Point defects in crystals that contain germanium: outward shift of the neighbours, maximum shift of a host atom and density of states near the Fermi level

Below you will find 14 point defects in crystals that contain germanium, each with its outward shift of the neighbours, maximum shift of a host atom and density of states near the Fermi level. These numbers were calculated, not measured: the method is PBE, and the program is GPAW.

| crystal | crystal structure | defect | mean outward shift of neighbours (Å) | max. shift of a host atom (Å) | DOS within 0.4 eV of the Fermi level (states/eV per atom) |
|---|---|---|---|---|---|
| Ge2Sn | P-3m1 | Ge vacancy (next to 4 Ge), cell of 23 atoms | -0.37 | 0.644 | 0.32 |
| W3Si4Ge2 | Fmm2 | Si vacancy (next to 2 Ge, 3 Si and 5 W), cell of 26 atoms | -0.01 | 0.153 | 0.35 |
| LiGeB4 | Pmmm | Li-on-Ge antisite, cell of 24 atoms | -0.01 | 0.089 | 0.25 |
| Si2GeC | P3m1 | Si vacancy (4-fold site), cell of 35 atoms | 0.15 | 0.448 | 0.16 |
| W2MoSi5Ge | Cm | Si vacancy (next to 1 Ge, 1 Mo, 4 Si and 4 W), cell of 26 atoms | -0.01 | 0.136 | 0.36 |
| Si6Ge5C | P3m1 | Ge-on-Si antisite (site 2 of 6), cell of 36 atoms | 0.04 | 0.049 | 0.08 |
| Ge3C | P3m1 | C-on-Ge antisite (next to 3 C), cell of 36 atoms | -0.57 | 0.569 | 0.27 |
| Si3Ge5C4 | Pm | C vacancy (site 4 of 4), cell of 23 atoms | -0.20 | 0.967 | 0.13 |
| Ta2W2Si7Ge | Imm2 | Si vacancy (site 4 of 7), cell of 23 atoms | 0.00 | 0.102 | 0.38 |
| Si5Ge2SnC4 | P3m1 | Si vacancy (site 3 of 5), cell of 35 atoms | 0.07 | 0.419 | 0.12 |
| Ge | R-3 | Ge vacancy (site 1 of 2), +1% biaxial strain in the (0001) plane, cell of 31 atoms | 0.00 | 0.707 | 0.26 |
| Ge3Sn | P-4m2 | Ge-on-Sn antisite, cell of 32 atoms | -0.13 | 0.128 | 0.08 |
| BeGeAsP | Pm | P vacancy (next to 3 Be and 1 Ge), cell of 31 atoms | 0.26 | 0.514 | 0.12 |
| Ti2SiGe | Pmmm | Ge-on-Ti antisite (site 2 of 2), cell of 32 atoms | 0.02 | 0.203 | 0.64 |

The crystals that contain carbon, 5 in all, have a mean density of states near the Fermi level of 0.15 states/eV per atom, while the other crystals have a mean of 0.31 states/eV per atom. For this set of crystals, there is no clear link between the outward shift of the neighbours and the density of states near the Fermi level.